### Table of formation energy and lattice parameter a for crystals of space group R3

This table gives calculated formation energy and lattice parameter a for 9 crystals of space group R3. The method is PBE+D3(BJ), and the program is the unnamed code. The column of mean atomic masses is derived from the formulas rather than computed.

| crystal | mean atomic mass (u) | formation energy (eV/atom) | a (Å) |
|---|---|---|---|
| Mg2SiSnO6 | 29.1 | −2.45 | 5.0540 |
| Sc2Br3F3 | 48.3 | −2.86 | 6.1866 |
| SnSb2O6 | 50.9 | −1.24 | 5.6348 |
| ZnCdSn2O6 | 51.1 | −1.52 | 5.4421 |
| Sc2Br3Cl3 | 54.5 | −2.12 | 6.5132 |
| Ti2Br3Cl3 | 55.2 | −1.57 | 6.1503 |
| Sc2I3Br3 | 88.8 | −1.78 | 6.9176 |
| Cr2SiGeTe6 | 97.0 | −0.18 | 6.7901 |
| TiCrI6 | 107.7 | −0.93 | 6.8763 |

The lattice parameter a ranges from 5.0540 Å for Mg2SiSnO6 to 6.9176 Å for Sc2I3Br3. The lattice parameter a and the mean atomic mass tend to rise together: a larger lattice parameter a usually comes with a higher mean atomic mass. Sc2Br3F3 and ZnCdSn2O6 go against the tendency. With 6.1866 Å against 5.4421 Å, the lattice parameter a of Sc2Br3F3 is larger, while its mean atomic mass, 48.3 u, is lower than that of ZnCdSn2O6, 51.1 u.